**Summary of band gap, effective electron mass and effective hole mass for crystals that contain selenium**

For 11 crystals that contain selenium, the band gap, effective electron mass and effective hole mass were calculated in CP2K with rev-vdW-DF2, and the table collects the results. Structural relaxation had been done separately, with r2SCAN. Unlike the other columns, the mean atomic mass was fixed by the formula alone.

| crystal | band gap (eV) | electron mass (mₑ) | mean atomic mass (u) | hole mass (mₑ) |
|---|---|---|---|---|
| Ge3Sn2Te4Se (R3m) | 0.435 | 0.3 | 104 | 0.38 |
| ZnSnPbSe4 (I-4) | 0.602 | 0.7 | 101 | 1.15 |
| ZnGePbSe4 (I-4) | 0.612 | 0.9 | 94 | 0.85 |
| Zn3Te2Se (P3m1) | 0.419 | 0.1 | 88 | 0.20 |
| ZnSiPbSe4 (I-4) | 0.978 | 0.7 | 88 | 0.71 |
| TaCu3Se4 (P-43m) | 1.606 | 1.1 | 86 | 0.62 |
| TaCu3Se3S (R3m) | 1.638 | 1.1 | 80 | 0.62 |
| Zn6Cd6Te2SeS9 (P31m) | 0.563 | 0.1 | 70 | 0.26 |
| Zn6Cd6TeSe2S9 (P31m) | 0.844 | 0.1 | 68 | 0.29 |
| TaCu3SeS3 (R3m) | 1.821 | 1.2 | 68 | 0.72 |
| MgZnSeS (P3m1) | 1.774 | 0.2 | 50 | 0.39 |

The effective electron mass varied without a steady direction along ZnSiPbSe4 0.7 mₑ, ZnGePbSe4 0.9 mₑ, ZnSnPbSe4 0.7 mₑ, where only one element changed down its group. As a tendency, crystals with a larger effective hole mass also showed a larger effective electron mass. One exception was ZnSnPbSe4: its effective hole mass was larger than that of TaCu3Se4 (1.15 mₑ against 0.62 mₑ), yet its effective electron mass was smaller (0.7 mₑ against 1.1 mₑ). Taken as a group, the 3 crystals that contain tantalum averaged 1.1 mₑ in effective electron mass, the remaining ones 0.4 mₑ.